**Band gaps of crystals that contain oxygen**

For 10 crystals that contain oxygen, the band gaps were computed at the HSE06 level in VASP 6.6.1 and are listed here. The crystal structures had been relaxed with PBEsol before these calculations. We did not compute the mean atomic mass. It was obtained from the chemical formula.

| crystal | structure | mean atomic mass (u) | band gap (eV) |
|---|---|---|---|
| Ba2SnO4 | I4/mmm | 65 | 4.40 |
| MgCdO2 | P4/mmm | 42 | 1.88 |
| BaMg2O3 | Immm | 39 | 4.73 |
| Na2ScH4ClO4 | P4/nmm | 16 | 6.30 |
| TiSiSn2O8 | P-1 | 37 | 3.61 |
| La2TeO2 | I4/mmm | 87 | 2.89 |
| Cu3AuO2 | R-3m | 70 | 1.63 |
| NaAsH4O5 | P2_1/m | 17 | 5.93 |
| AlFeSb2O6 | C2/m | 42 | 0.00 |
| Pr2O3 | P6/mmm | 66 | 1.11 |

The band gap was largest for Na2ScH4ClO4 (6.30 eV) and smallest for AlFeSb2O6 (0.00 eV). Crystals with a higher mean atomic mass mostly had a smaller band gap, though not in every case. La2TeO2 and AlFeSb2O6 went against the tendency. The mean atomic mass was higher for La2TeO2 (87 u) than for AlFeSb2O6 (42 u), while the band gap of La2TeO2 (2.89 eV) was larger than that of AlFeSb2O6 (0.00 eV). Ba2SnO4 and Pr2O3 had nearly the same mean atomic mass (65 u and 66 u) but clearly different band gaps (4.40 eV and 1.11 eV). Calculations of this kind do not show whether all of these crystals can be made, and some of them exist only on paper.